Electron affinity and ionisation energy for a set of films that contain tantalum

For 6 films that contain tantalum, the electron affinity and ionisation energy were calculated with PBEsol using CP2K 2026.2, and the results are collected in the following table. Structural relaxation had already been done with PBE, and the calculations use those structures.

| crystal | crystal structure | film | electron affinity (eV) | ionisation energy (eV) |
|---|---|---|---|---|
| LuTaO4(001) | P2/c | 10.5 Å | 3.14 | 6.6 |
| TaGaC2(11-20) | R3m | 3.4 Å | 3.42 | 4.2 |
| NaTaO3(100) | Cmcm | 14.4 Å | 3.53 | 7.3 |
| TaTlS3(010) | Pnma | 7.1 Å | 3.92 | 5.9 |
| Ta2O5(010) | Pmmn | 13.1 Å | 4.65 | 5.6 |
| TaVO5(100) | Pmn2_1 | 5.6 Å | 5.04 | 6.5 |

No clear relation between ionisation energy and electron affinity appears in this table. Of all the entries, NaTaO3(100) reaches the highest ionisation energy and TaGaC2(11-20) the lowest ionisation energy, at 7.3 eV and 4.2 eV respectively. For LuTaO4(001), the ionisation energy is 6.6 eV and the electron affinity is 3.14 eV. For TaVO5(100), the ionisation energy is nearly the same at 6.5 eV, while the electron affinity is clearly different at 5.04 eV.